Point defects in crystals that contain silver and their calculated distance to the site's neighbours and change in volume per atom

Each row is one of 10 point defects in crystals that contain silver, and the columns give the distance to the site's neighbours and change in volume per atom. The numbers are calculated, using MACE-MPA-0 as implemented in MACE.

```
crystal,crystal structure,defect,mean distance to neighbours (Å),change in volume (%)
Al6Ag,C2/m,4.17% Pb,3.0307,3.462
AlAg4,R-3m,3.57% In,2.9555,0.906
CdAg,CsCl type,25% Li,2.9211,-1.014
AlAg,Pm,"Zn-doped, cell of 32 atoms",2.8627,-0.184
InAgS2,I-42d,"Pb-doped, cell of 32 atoms",2.8548,2.747
Ag2BrCl,R-3m,"25% Zn, −1.5% biaxial strain in the (0001) plane",2.7880,-0.447
Na2In3AgS6,C2/m,"P-doped, cell of 36 atoms",2.7569,0.329
Ni3Cu2AgSn2,Cmmm,12.5% Zn,2.7100,0.488
AlAgSe2,I-42d,"Hg-doped, cell of 32 atoms",2.6847,2.416
Ga4Ag4TeSeS6,P1,25% Mg,2.4881,2.240
```

In this table there is no clear connection between the distance to the site's neighbours and the change in volume per atom. Zn-doped AlAg and Pb-doped InAgS2 have nearly the same distance to the site's neighbours, 2.8627 Å and 2.8548 Å, but their change in volume per atom differs clearly: -0.184 % against 2.747 %.